Below are 6 crystals of space group Cm that contain nitrogen with their entropy at 298 K, Grüneisen parameter and Young's modulus, all computed at the r2SCAN level using VASP 6.6.1.

| crystal | entropy at 298 K (J/(K·mol of atoms)) | Grüneisen parameter at 300 K | Young's modulus (GPa) |
|---|---|---|---|
| GaIn3N4 | 21 | 0.77 | 170.58 |
| GaInN2 | 19 | 0.79 | 200.98 |
| Ga3InN4 | 18 | 0.81 | 235.07 |
| Ga3AlN4 | 14 | 0.78 | 290.87 |
| GaAlN2 | 13 | 0.77 | 303.29 |
| GaAl3N4 | 11 | 0.76 | 317.37 |

Ordering the table by Young's modulus orders it by entropy at 298 K in reverse. Taken as a group, the 3 crystals that contain aluminium have a mean Young's modulus of 303.84 GPa, while the others have one of 202.21 GPa. The highest Young's modulus in the table belongs to GaAl3N4 (317.37 GPa), the lowest to GaIn3N4 (170.58 GPa).